Calculated band gap on the k-point mesh and net spin moment per atom of crystals that contain vanadium

Listed are 10 crystals that contain vanadium together with their band gap on the k-point mesh and net spin moment per atom. The numbers come from calculations with r2SCAN, run in VASP 6.6.1. The crystal structures were relaxed beforehand with PBE+U, a different method from the one used for the values here. Gaps under 0.1 eV are given as zero. The mean atomic mass is not a calculated result. It follows directly from the chemical formula.

| crystal | structure | gap on the k-point mesh (eV) | net moment per atom (μB) | mean atomic mass (u) |
|---|---|---|---|---|
| VSeO4 | P2_1/c | 1.0 | 0.167 | 32.3 |
| V4Pt3O13 | R3m | 0.0 | 0.033 | 49.8 |
| Cs2V2Al2O7 | Cm | 1.1 | 0.000 | 41.1 |
| TiV2Ag6F18 | P1 | 0.7 | 0.074 | 42.2 |
| Ba4TaVO8 | C2/m | 0.0 | 0.123 | 64.9 |
| YVO4 | I4_1/amd | 3.1 | 0.000 | 34.0 |
| LiVO3 | C2/c | 3.1 | 0.000 | 21.2 |
| KLi4VO5 | P-1 | 2.3 | 0.000 | 18.0 |
| V2CoP2O10 | P2_1/c | 0.8 | 0.333 | 25.5 |
| CsK2V8O17 | Cm | 0.0 | 0.322 | 31.8 |

Looking down the table, you will see that a smaller band gap on the k-point mesh mostly comes with a larger net spin moment per atom, although not in every case. There are exceptions, VSeO4 among them. Its net spin moment per atom (0.167 μB) is larger than that of V4Pt3O13 (0.033 μB), while its band gap on the k-point mesh (1.0 eV) is larger than that of V4Pt3O13 (0.0 eV).